This table holds calculated minimum direct gap and mean nearest-neighbour distance for 12 crystals that contain carbon. The method was LDA, run in GPAW 26.7.0. The mean atomic mass comes from the formula alone. No calculation is needed for it.

```
crystal    structure  mean atomic mass (u)  minimum direct gap (eV)  mean nearest-neighbour distance (Å)
SiSnC2         P-6m2                    43                      0.7                                1.931
SnC      zinc blende                    65                      1.0                                2.158
CdCS3           R-3c                    44                      1.4                                1.883
Si7GeC8        F-43m                    23                      1.4                                1.882
TiSi4C5          R3m                    22                      1.5                                1.889
Si3SnC4         P3m1                    31                      2.6                                1.898
CuBC4N4        P-43m                    18                      3.6                                1.268
CdCO3           R-3c                    34                      3.9                                1.477
BaCO3       P6_3/mmc                    39                      4.0                                1.571
MgCN2           R-3m                    16                      4.5                                1.457
CO2           P6_422                    15                      6.4                                1.376
CO2         P4_12_12                    15                      6.6                                1.363
```

- The mean nearest-neighbour distance is largest for SnC and smallest for CuBC4N4. The values are 2.158 Å and 1.268 Å.
- Where the minimum direct gap is larger, the mean nearest-neighbour distance is mostly smaller.
- MgCN2 is an exception. Its minimum direct gap is larger than that of CuBC4N4, 4.5 eV against 3.6 eV. Yet its mean nearest-neighbour distance is larger, 1.457 Å against 1.268 Å.